# Band gap and ionisation energy of sheets that contain tellurium, computed values

Listed here are 17 sheets that contain tellurium together with their band gap and ionisation energy, which were computed with r2SCAN+rVV10 using VASP. The calculations start from structures that had already been relaxed with r2SCAN+D3(BJ).

```json
[
  {"crystal": "HfTeSe", "form": "2 layers", "band gap (eV)": 0.16, "ionisation energy (eV)": 4.96},
  {"crystal": "Hf2TeSe2S", "form": "2 layers", "band gap (eV)": 0.34, "ionisation energy (eV)": 5.24},
  {"crystal": "Sb6Te7Se2", "form": "2 layers", "band gap (eV)": 0.60, "ionisation energy (eV)": 5.01},
  {"crystal": "CrSiTe3", "form": "2 layers", "band gap (eV)": 0.66, "ionisation energy (eV)": 5.23},
  {"crystal": "CrGeTe3", "form": "single layer", "band gap (eV)": 0.68, "ionisation energy (eV)": 5.16},
  {"crystal": "HgPbTe2", "form": "single layer", "band gap (eV)": 0.73, "ionisation energy (eV)": 5.44},
  {"crystal": "Bi2Sb2Te5Se", "form": "single layer", "band gap (eV)": 0.91, "ionisation energy (eV)": 5.36},
  {"crystal": "Bi2Te2S", "form": "turned 180°, Te over S", "band gap (eV)": 0.92, "ionisation energy (eV)": 5.44},
  {"crystal": "BiSbTeSe2", "form": "parallel, Se over Se", "band gap (eV)": 1.01, "ionisation energy (eV)": 5.70},
  {"crystal": "ThTe3", "form": "single layer", "band gap (eV)": 1.06, "ionisation energy (eV)": 5.83},
  {"crystal": "Bi3SbTe6", "form": "single layer", "band gap (eV)": 1.12, "ionisation energy (eV)": 5.44},
  {"crystal": "ThTe2I2", "form": "3 layers", "band gap (eV)": 1.22, "ionisation energy (eV)": 5.63},
  {"crystal": "Bi2Te3", "form": "single layer", "band gap (eV)": 1.29, "ionisation energy (eV)": 5.63},
  {"crystal": "In2TeSe", "form": "2 layers", "band gap (eV)": 1.32, "ionisation energy (eV)": 5.56},
  {"crystal": "Ga5InTe6", "form": "single layer", "band gap (eV)": 1.80, "ionisation energy (eV)": 5.53},
  {"crystal": "Al2GaTe3", "form": "single layer", "band gap (eV)": 1.99, "ionisation energy (eV)": 5.19},
  {"crystal": "CdMoTeO6", "form": "2 layers", "band gap (eV)": 3.41, "ionisation energy (eV)": 8.31}
]
```

There is a general tendency for the band gap to be larger in crystals whose ionisation energy is higher. BiSbTeSe2 and Al2GaTe3 go against this: BiSbTeSe2 has the higher ionisation energy of the two (5.70 eV against 5.19 eV), yet its band gap is smaller (1.01 eV against 1.99 eV). Another case of this kind is found in ThTe3 and Ga5InTe6. At 5.83 eV, the ionisation energy of ThTe3 is higher than the 5.53 eV of Ga5InTe6, but the band gap of ThTe3, 1.06 eV, is smaller than the 1.80 eV of Ga5InTe6. At one end of the range stands CdMoTeO6, whose ionisation energy of 8.31 eV is the highest in the table, and at the other end HfTeSe, with 4.96 eV.